Calculated elastic constant C33 and lattice parameter a for crystals of space group P-4m2 that contain antimony

Below are 19 crystals of space group P-4m2 that contain antimony with their elastic constant C33 and lattice parameter a. Each value was calculated in MACE with MACE-MPA-0. Not all of these crystals may be possible to make. Calculations of this kind do not show this. Some exist only on paper.

| crystal | C33 (GPa) | a (Å) |
|---|---|---|
| InAu2Sn2Sb | 91.8 | 4.79 |
| InAuSb2 | 47.9 | 4.61 |
| In3AgSb2Se2 | 43.1 | 4.55 |
| InAlSb2 | 62.2 | 4.53 |
| Al2GaIn3Sb6 | 62.6 | 4.52 |
| In2SbP | 62.5 | 4.44 |
| Al2Ga2Sb3P | 88.0 | 4.23 |
| Ga2SbAs | 76.6 | 4.21 |
| La2MoSbTe2 | 67.9 | 4.21 |
| Mn2CoCuSb2 | 120.2 | 4.20 |
| Al2SbAs | 88.2 | 4.20 |
| Al2SbP | 102.2 | 4.11 |
| Ga2SbP | 89.2 | 4.08 |
| La2MoSbSe2 | 99.8 | 4.07 |
| La2MoSbS2 | 132.0 | 3.96 |
| AlGa2SbP4 | 84.0 | 3.94 |
| Fe3Cu3Sb2 | 163.8 | 3.86 |
| Co3Cu3Sb2 | 201.7 | 3.79 |
| Fe2CuAuSb2 | 154.7 | 3.73 |

The highest elastic constant C33 belongs to Co3Cu3Sb2 (201.7 GPa). The lowest elastic constant C33 belongs to In3AgSb2Se2 (43.1 GPa). In most cases, the elastic constant C33 is lower where the lattice parameter a is larger. This is a tendency, not a rule. The trend does not hold for InAu2Sn2Sb and La2MoSbTe2. Lattice parameter a: 4.79 Å for InAu2Sn2Sb, 4.21 Å for La2MoSbTe2. Elastic constant C33: 91.8 GPa for InAu2Sn2Sb, 67.9 GPa for La2MoSbTe2. So InAu2Sn2Sb has the larger lattice parameter a, but its elastic constant C33 is higher. The elastic constant C33 decreases step by step down the group: Al2SbP 102.2 GPa, Ga2SbP 89.2 GPa, In2SbP 62.5 GPa.